### Crystals that contain calcium: mean nearest-neighbour distance, band gap and formation energy

In this exercise we work with 10 crystals that contain calcium, whose mean nearest-neighbour distance, band gap and formation energy were computed at the LDA level in CP2K 2026.2. Only the mean atomic mass was obtained without calculation, simply from the formula.

```
crystal	structure	mean nearest-neighbour distance (Å)	band gap (eV)	formation energy (eV/atom)	mean atomic mass (u)
CaO2	I4_1/amd	1.99	0.00	-1.46	24
Ca4OF6	P4_2/nmc	2.26	4.79	-3.99	26
CaGeO3	R-3	1.94	4.16	-2.57	32
CaMgAl8Co2	Cmmm	2.48	0.00	-0.31	33
Ca2ZnN2	I4/mmm	2.03	0.54	-1.00	35
CaMgSn2O6	R3	2.05	2.87	-2.38	40
Ca3GeO	Pm-3m	2.51	0.00	-1.72	42
Rb2Ca2BrCl5	Cmmm	2.81	4.53	-2.44	51
Rb2CaSnBrCl5	Amm2	2.81	2.50	-1.96	59
Ca2AsI	R-3m	2.97	1.37	-1.65	70
```

Reading down the column, Ca2AsI has the largest mean nearest-neighbour distance, 2.97 Å, and CaGeO3 the smallest, 1.94 Å. As a rule, though not without exceptions, a higher mean atomic mass goes together with a larger mean nearest-neighbour distance in this table. Against the tendency, Ca2ZnN2 combines a higher mean atomic mass than Ca4OF6 (35 u against 26 u) with a mean nearest-neighbour distance that is smaller (2.03 Å against 2.26 Å).